### Maximum gap near the Fermi level, maximum atomic spin moment, outward shift of the neighbours and maximum shift of a host atom of point defects in crystals that contain silicon

The table lists maximum gap near the Fermi level, maximum atomic spin moment, outward shift of the neighbours and maximum shift of a host atom for 7 point defects in crystals that contain silicon. All values were calculated at the r2SCAN level with VASP.

| crystal | crystal structure | defect | max. gap near the Fermi level (eV) | max. spin moment of an atom (μB) | mean outward shift of neighbours (Å) | max. shift of a host atom (Å) |
|---|---|---|---|---|---|---|
| K6Si2O7 | P2_1/c | K vacancy (site 2 of 3), cell of 29 atoms | 4.3 | 0.1 | 0.16 | 0.439 |
| Mg2TiSiO6 | R3 | Mg-on-Ti antisite, cell of 40 atoms | 3.6 | 0.3 | 0.07 | 0.101 |
| SiGeO4 | Cmmm | Ge vacancy, cell of 23 atoms | 3.4 | 0.6 | 0.08 | 0.114 |
| Si5GeN8 | Pm | Si vacancy (site 2 of 5), cell of 27 atoms | 3.0 | 0.7 | 0.10 | 0.253 |
| Si3Ge3N8 | P3 | N vacancy (site 6 of 8), cell of 27 atoms | 2.7 | 0.1 | -0.06 | 0.060 |
| SnSiO4 | Pc | Sn vacancy, cell of 23 atoms | 1.9 | 0.5 | 0.14 | 1.283 |
| Hf3Si3N8 | C2 | N vacancy (site 3 of 4), cell of 27 atoms | 1.3 | 0.3 | -0.11 | 0.223 |

In most cases, the larger the outward shift of the neighbours, the larger the maximum shift of a host atom. The Mg-on-Ti antisite in Mg2TiSiO6 departs from the tendency relative to the N vacancy in Hf3Si3N8: outward shift of the neighbours 0.07 Å against -0.11 Å, maximum shift of a host atom 0.101 Å against 0.223 Å. Its maximum shift of a host atom is thus smaller although its outward shift of the neighbours is larger.